### Calculated mean nearest-neighbour distance and Fermi velocity for crystals of space group R-3m

The mean nearest-neighbour distance and Fermi velocity shown here were calculated for 15 crystals of space group R-3m with VASP 6.6.1 at the r2SCAN+rVV10 level.

```
crystal,mean nearest-neighbour distance (Å),mean Fermi velocity (×10⁵ m/s)
Y2C,2.48,2.26
Ca2P,2.83,3.57
TlAuO2,2.37,3.32
NbSe2,2.60,4.36
MgHfBi2,3.00,5.57
YCl,2.76,0.96
PtTe,2.60,8.35
ScCl,2.58,1.15
ZrCl,2.63,2.28
PtIr,2.74,5.05
TaS2,2.47,5.36
MoCl,2.46,2.77
Ge,2.47,8.00
ZrBr,2.77,1.76
S,2.56,15.49
```

Knowing the mean nearest-neighbour distance of a crystal in this table says little about its Fermi velocity.